Crystals that contain oxygen compared by volume per atom and density

For 9 crystals that contain oxygen we calculated volume per atom and density with BLYP+D3(BJ), using VASP, and collected the results in the table. The mean atomic mass needs no calculation, since the formula already fixes it.

```
crystal         structure  volume per atom (Å³)  density (g/cm³)  mean atomic mass (u)
SnO2               rutile                 12.53             6.66                  50.2
ZrO2             P4_2/nmc                 11.40             5.98                  41.1
HfO2             fluorite                 10.83            10.76                  70.2
CuO                  C2/c                 11.00             6.00                  39.8
BPO4                  I-4                 10.50             2.79                  17.6
BaZrO3   cubic perovskite                 15.08             6.09                  55.3
VO2                rutile                  9.87             4.65                  27.6
HfO2               rutile                 12.64             9.22                  70.2
SnO2                 Pnnm                 12.53             6.66                  50.2
```

There is a tendency for the volume per atom to be larger in crystals whose mean atomic mass is higher. HfO2 (fluorite) and SnO2 (rutile) go against this. The mean atomic mass is 70.2 u for HfO2 (fluorite) and 50.2 u for SnO2 (rutile), while the volume per atom is 10.83 Å³ for HfO2 (fluorite) and 12.53 Å³ for SnO2 (rutile), so HfO2 (fluorite) has the smaller volume per atom despite its higher mean atomic mass.